Calculations with PBE+D3(BJ), performed in GPAW 26.7.0, provide the band gap and energy above the bulk of the 9 single layers gathered in the following table.

\begin{tabular}{lrr}
\hline
crystal & band gap (eV) & energy above the bulk (J/m²) \\
\hline
Ga4TeSe3 & 1.623 & 0.3 \\
NiPSeS2 & 0.000 & 0.4 \\
HfVS4 & 0.000 & 0.5 \\
Ti2BrN2Cl & 0.613 & 0.3 \\
CdSnS3 & 0.000 & 0.5 \\
AgBiAsCl & 0.377 & 0.8 \\
GaCuSb2Se5 & 0.000 & 0.4 \\
Ti2Sn3S10 & 0.886 & 0.4 \\
MgBr2 & 4.861 & 0.2 \\
\hline
\end{tabular}

On the whole, the energy above the bulk is lower where the band gap is larger, although the trend is not strict. An example of an exception is provided by AgBiAsCl and NiPSeS2. The band gap is larger for AgBiAsCl (0.377 eV) than for NiPSeS2 (0.000 eV), but the energy above the bulk is higher for AgBiAsCl, at 0.8 J/m² against 0.4 J/m².